### Point defects in crystals that contain germanium: maximum gap near the Fermi level and defect formation energy

The table below lists maximum gap near the Fermi level and defect formation energy for 8 point defects in crystals that contain germanium. All values were calculated with r2SCAN in GPAW.

\begin{tabular}{lrrrr}
\hline
crystal & crystal structure & defect & max. gap near the Fermi level (eV) & defect formation energy (eV) \\
\hline
Si3GeO8 & C2 & Si vacancy (site 2 of 2), cell of 23 atoms & 2.819 & 16.391 \\
SiGe4SnN8 & C2/m & Si-on-Ge antisite (6-fold site), cell of 28 atoms & 1.938 & -2.108 \\
Si3Ge3N8 & R-3m & N vacancy (next to 3 Ge and 1 Si), cell of 27 atoms & 1.369 & 4.159 \\
SiGe & zinc blende & Ge-on-Si antisite, cell of 32 atoms & 0.762 & 0.024 \\
Si5Ge & Cmc2\_1 & Si-on-Ge antisite, cell of 36 atoms & 0.654 & -0.206 \\
Si5Ge3 & Amm2 & Ge interstitial, cell of 33 atoms & 0.644 & 4.288 \\
SiGe9 & I-4 & Ge-on-Si antisite, cell of 40 atoms & 0.532 & -0.043 \\
Si3Ge & P-4m2 & Cu interstitial, cell of 33 atoms & 0.330 & 1.869 \\
\hline
\end{tabular}

The largest maximum gap near the Fermi level belongs to the Si vacancy in Si3GeO8, with 2.819 eV. The smallest belongs to the Cu interstitial in Si3Ge, with 0.330 eV. I see no clear relation between maximum gap near the Fermi level and defect formation energy in this table.